This data set lists the density, formation energy, minimum direct gap and lattice parameter a of 8 crystals of space group I-42m that contain selenium, all calculated with PBEsol in Quantum ESPRESSO.

| crystal | density (g/cm³) | formation energy (eV/atom) | minimum direct gap (eV) | a (Å) |
|---|---|---|---|---|
| MgZn3Se4 | 4.8 | -0.79 | 1.53 | 5.708 |
| Li2MgGeSe4 | 3.7 | -0.87 | 1.69 | 5.725 |
| In2CdSe4 | 5.6 | -0.53 | 0.66 | 5.764 |
| Li2AgPSe4 | 4.3 | -0.52 | 1.50 | 5.782 |
| AlCd2AgSe4 | 5.4 | -0.56 | 0.70 | 5.996 |
| CaCu2SnSe4 | 4.9 | -0.61 | 0.29 | 6.072 |
| ZrHf2TiSe8 | 6.8 | -1.02 | 0.28 | 6.420 |
| ZnTl2GeSe4 | 7.2 | -0.41 | 0.22 | 7.917 |

- The minimum direct gaps and densities in the table broadly move in opposite directions, so that a crystal with a larger minimum direct gap usually has a lower density.
- Set against Li2AgPSe4, MgZn3Se4 breaks the pattern: with 1.53 eV its minimum direct gap is larger than the 1.50 eV of Li2AgPSe4, but with 4.8 g/cm³ its density is higher than the 4.3 g/cm³ of Li2AgPSe4.
- The density ranges from 3.7 g/cm³ for Li2MgGeSe4 up to 7.2 g/cm³ for ZnTl2GeSe4.